Volume per atom and density for a set of crystals of space group P-4m2

Here we give the volume per atom and density of 18 crystals of space group P-4m2. The values come from r2SCAN+D3(BJ) calculations in GPAW. Note one point about the mean atomic mass. It is taken from the formula, not calculated.

```
crystal     mean atomic mass (u)  volume per atom (Å³)  density (g/cm³)
HgIBr                      135.8                 37.10            6.078
InAlSb2                     96.3                 31.49            5.080
In2AsP                      83.9                 26.64            5.228
Ga2SbAs                     84.0                 25.37            5.501
GaInAs2                     83.6                 25.19            5.511
MgZnCl4                     38.6                 24.48            2.618
AlSbP2                      52.7                 24.42            3.582
Ga3CuP2Te2                  73.7                 23.30            5.255
LiCuBr2                     57.6                 22.33            4.281
Ga2AsP                      61.3                 21.40            4.759
Ga3CuP2Se2                  61.6                 20.91            4.890
Ga4AsP3                     55.8                 20.84            4.449
Zn2SeS                      60.4                 20.65            4.860
Ga3CuP2S2                   49.8                 19.41            4.266
Ga2AsN                      57.1                 16.44            5.766
Be2SeS                      32.3                 15.59            3.437
GeSiC2                      31.2                 11.06            4.683
Li2AlGaC2                   22.4                  9.94            3.747
```

As a rule, the mean atomic mass is higher where the density is higher. The rule does not always hold. Among the departures from this tendency is Ga2AsN. Its density of 5.766 g/cm³ exceeds the 5.080 g/cm³ of InAlSb2, whereas its mean atomic mass (57.1 u) is lower than the 96.3 u found for InAlSb2. Why is InAlSb2 less dense than Ga2AsN when its atoms are heavier? Each atom takes up more room, 31.49 Å³ against 16.44 Å³. Density is mean atomic mass over volume per atom. The larger volume wins. GeSiC2 and AlSbP2 also break the trend. The density of GeSiC2 is higher, at 4.683 g/cm³ against 3.582 g/cm³. But the mean atomic mass of GeSiC2 is lower, at 31.2 u against 52.7 u. AlSbP2 is less dense than GeSiC2 because its atoms take up more room. The volume per atom is 24.42 Å³ for AlSbP2 and 11.06 Å³ for GeSiC2. This is enough to outweigh the heavier atoms of AlSbP2, since density is mass per atom over volume per atom. HgIBr has the highest density in the table, 6.078 g/cm³. MgZnCl4 has the lowest, 2.618 g/cm³. The mean density is 5.202 g/cm³ for the 6 crystals that contain arsenic, and 4.398 g/cm³ for the rest. In the series Ga3CuP2S2 4.266 g/cm³, Ga3CuP2Se2 4.890 g/cm³, Ga3CuP2Te2 5.255 g/cm³, one element moves down its group. The density rises at each step.